The values in this table come from r2SCAN calculations in VASP 6.6.1 and cover the Fermi velocity and density of states near the Fermi level of 9 crystals of two elements. All calculations use structures relaxed beforehand with PBE. The mean atomic mass in the table follows from the formula and is not a calculated result.

| crystal | mean Fermi velocity (×10⁵ m/s) | mean atomic mass (u) | DOS within 0.2 eV of the Fermi level (states/eV per atom) |
|---|---|---|---|
| ZnN2 (I4/mmm) | 5.950 | 31 | 0.5 |
| Al2Co (CdI2 type) | 5.286 | 38 | 0.5 |
| Al2Cu (antifluorite) | 11.859 | 39 | 0.3 |
| AlFe3 (Fm-3m) | 3.050 | 49 | 0.9 |
| TaSi2 (I4/mmm) | 8.145 | 79 | 0.3 |
| LiPd3 (Cu3Au type) | 3.219 | 82 | 1.0 |
| CoPd (C2/m) | 3.347 | 83 | 0.9 |
| CoPd (P-3m1) | 3.947 | 83 | 0.8 |
| NbAs (rock salt) | 5.661 | 84 | 0.9 |

AlFe3 marks the lower end of the Fermi velocity values with 3.050 ×10⁵ m/s, and Al2Cu the upper end with 11.859 ×10⁵ m/s. Where the density of states near the Fermi level is higher, the Fermi velocity is mostly lower. Counter to this tendency, the Fermi velocity of NbAs (5.661 ×10⁵ m/s) is higher than that of CoPd (P-3m1) (3.947 ×10⁵ m/s), even though the density of states near the Fermi level of NbAs is higher (0.9 states/eV per atom vs 0.8 states/eV per atom).